Band gap, elastic constant C33 and elastic constant C12 of crystals that contain strontium

Here are 17 crystals that contain strontium. Their band gap, elastic constant C33 and elastic constant C12 were calculated with PBEsol in VASP 6.6.1.

| crystal | structure | band gap (eV) | C33 (GPa) | C12 (GPa) |
|---|---|---|---|---|
| SrTiAl2O6 | P4/mmm | 0.4 | 380.10 | 142 |
| Sr2TiO4 | I4/mmm | 2.0 | 250.18 | 67 |
| SrTiO3 | P4/mbm | 1.8 | 347.94 | 111 |
| SrZrO2 | R3m | 0.3 | 100.01 | 95 |
| SrAl2 | P6/mmm | 0.0 | 23.80 | 22 |
| SrAl2Si2 | P-3m1 | 0.0 | 103.36 | 41 |
| Sr2NiCuAs2 | P-6m2 | 0.0 | 97.96 | 59 |
| SrMnSO6 | P312 | 0.8 | 167.27 | 121 |
| SrGaSiH | P3m1 | 0.3 | 65.92 | 36 |
| SrMoS4 | I4_1/a | 0.7 | 50.23 | 31 |
| SrAlGeH | P3m1 | 0.5 | 60.91 | 38 |
| SrInSn | P6_3/mmc | 0.0 | 41.61 | 34 |
| NaSr2AsI2 | P-6m2 | 0.8 | 52.45 | 20 |
| SrHCl | P6_3/mmc | 3.4 | 48.51 | 24 |
| SrHfS3 | P3m1 | 1.2 | 76.78 | 79 |
| SrZrTeO2 | P4/mmm | 1.5 | 136.82 | 103 |
| SrLi4Se2I2 | P4/mmm | 2.0 | 33.59 | 20 |

A higher elastic constant C12 usually goes with a higher elastic constant C33. An exception: SrInSn has a higher elastic constant C12 than NaSr2AsI2 (34 GPa, 20 GPa), and still its elastic constant C33 is lower (41.61 GPa, 52.45 GPa). SrTiAl2O6 has the highest elastic constant C33 (380.10 GPa), SrAl2 the lowest (23.80 GPa).